Table below has 9 crystals of space group P-3m1 that contain sulfur. Columns: elastic constant C13, band gap and Young's modulus. All values calculated with PBEsol in VASP 6.6.1.

```
crystal	C13 (GPa)	band gap (eV)	Young's modulus (GPa)
LiCrS2	31.5	0.420	109.09
KTiS2	35.5	0.000	93.82
Sr2MgS3	39.5	2.279	84.72
NaIrS2	40.6	1.010	103.18
SnPb2SeS2	44.9	0.000	81.61
SnPb2S3	46.6	0.000	84.22
CaAg2S2	49.3	0.773	79.41
MgPb2S3	49.8	0.314	84.05
Y2S3	59.7	1.603	50.46
```

Sorting by band gap says little about elastic constant C13 here. The 3 crystals that contain lead average 0.105 eV in band gap. The others average 1.014 eV.